Maximum atomic spin moment and maximum gap near the Fermi level of point defects in crystals that contain oxygen

The maximum atomic spin moment and maximum gap near the Fermi level of 14 point defects in crystals that contain oxygen are collected here. Each value is the result of a calculation with r2SCAN+rVV10 in VASP. Before these calculations, the structures had been relaxed with PBE.

```
crystal    crystal structure                                      defect  max. spin moment of an atom (μB)  max. gap near the Fermi level (eV)
Ba2ZrSnO6              Fm-3m                   N-doped, cell of 40 atoms                              0.54                               3.318
MgSn2PbO6                 R3                   N-doped, cell of 30 atoms                              0.30                               1.267
Li5CuSO2              P4/mmm                   N-doped, cell of 36 atoms                              0.55                               1.950
Al3GaO6                  R-3                Ga vacancy, cell of 39 atoms                              0.31                               4.846
ZrHfTi2O8               Imm2                  Ta-doped, cell of 36 atoms                              0.28                               2.684
AlInO3                   R32                  Pb-doped, cell of 40 atoms                              0.22                               1.265
AlInCu2O4               C2/m                                      25% Pd                              0.47                               0.203
YScB2O6                  R-3                 B vacancy, cell of 39 atoms                              0.55                               3.697
LaVO4               I4_1/amd                  Sn-doped, cell of 36 atoms                              0.12                               3.232
Y2SiGeO7                  Cm                   N-doped, cell of 33 atoms                              0.58                               2.571
ZrO2                    Pbcn           Zr interstitial, cell of 25 atoms                              0.65                               2.999
HfSiGe2O8                 P2  Ge vacancy (site 1 of 2), cell of 23 atoms                              0.61                               3.310
BiFeO3                   R3c                  La-doped, cell of 30 atoms                              4.03                               1.516
NbSi2BiO8              I-4m2                   V-doped, cell of 36 atoms                              0.43                               0.612
```

The maximum gap near the Fermi level is largest for the Ga vacancy in Al3GaO6, at 4.846 eV, and smallest for AlInCu2O4 with 25% Pd, at 0.203 eV. Between the maximum atomic spin moment and the maximum gap near the Fermi level, this table shows no clear connection.